# A table of point defects in crystals that contain copper with their density of states near the Fermi level and change in volume per atom

The table below lists the density of states near the Fermi level and change in volume per atom of 12 point defects in crystals that contain copper, all calculated with PBEsol in the unnamed plane-wave code.

```
crystal       crystal structure                                                               defect  DOS within 0.4 eV of the Fermi level (states/eV per atom)  change in volume (%)
Ca2Al7Cu                   Cmm2                                           Zn-doped, cell of 30 atoms                                                      0.274                -0.730
Al3Cu2                    P-3m1                                           Si-doped, cell of 30 atoms                                                      0.281                -0.120
MnCuO2                     C2/m                                           Cd-doped, cell of 36 atoms                                                      0.290                 1.395
Cu3Pd                      R-3m                        25% Zn, −1% biaxial strain in the (111) plane                                                      0.291                -0.607
CuAg4PdSn2                   Pm                                           Au-doped, cell of 32 atoms                                                      0.298                 0.830
BaCu4As2                   R-3m                                           Si-doped, cell of 28 atoms                                                      0.312                -0.183
CoCuSi2                  Pmc2_1                                                               25% Pt                                                      0.324                 4.102
Ti2Al9Ni2Cu2               P3m1                                                             16.7% Co                                                      0.466                -0.083
Hf2Cu                    I4/mmm  Pt-doped, −0.8% biaxial strain in the (001) plane, cell of 27 atoms                                                      0.559                 0.476
NiCu2SnSe4                  I-4                                           Al-doped, cell of 32 atoms                                                      0.618                -1.623
Ni4CuAuSn2                 R-3m                                                               25% Co                                                      0.729                -0.396
Ti2Cu                    I4/mmm                                           Ta-doped, cell of 27 atoms                                                      0.842                 0.423
```

In this set of crystals, knowing the change in volume per atom tells us little about the density of states near the Fermi level.